On the band gap and volume per atom of crystals of four elements

For 13 crystals of four elements, band gap and volume per atom were calculated with HSE06 in VASP and are tabulated below. Mean atomic masses come directly from the formulas, not from the calculations.

```
crystal	structure	mean atomic mass (u)	band gap (eV)	volume per atom (Å³)
Mg4ZnCdO6	P-3m1	30.92	3.900	10.0
LaAlCu2O4	C2/m	44.62	2.636	13.9
Cu4SiGeS6	P1	45.60	1.821	18.1
ZnCu2GeS4	I-42m	49.17	1.794	18.8
Ba2TiSnO6	Fm-3m	53.72	4.565	13.3
Ba3SrNi4O8	Imm2	53.90	3.079	15.3
Ti2PdPtGe2	P-4m2	90.42	1.133	17.2
Ga4CdSb4S	R3m	91.04	0.764	28.3
InCdAgSe3	Cc	95.34	0.909	28.6
ZnAg2SiTe4	I-4	102.45	1.563	30.1
InAgTeSe	I2_12_12_1	107.32	0.977	31.1
Cu2HgSnTe4	Fmm2	119.60	0.461	30.4
Cs2Pb2I3Br3	Pmc2_1	130.06	3.417	44.0
```

Of all entries, Cs2Pb2I3Br3 has the largest volume per atom, at 44.0 Å³, and Mg4ZnCdO6 the smallest, at 10.0 Å³. Broadly, a crystal with a larger volume per atom also has a higher mean atomic mass. This does not hold for Cu4SiGeS6 and Ba2TiSnO6. Although Cu4SiGeS6 has the larger volume per atom (18.1 Å³ against 13.3 Å³), its mean atomic mass of 45.60 u is lower than the 53.72 u of Ba2TiSnO6. Mean volume per atom: 13.1 Å³ for the 4 crystals that contain oxygen, 27.4 Å³ for the others.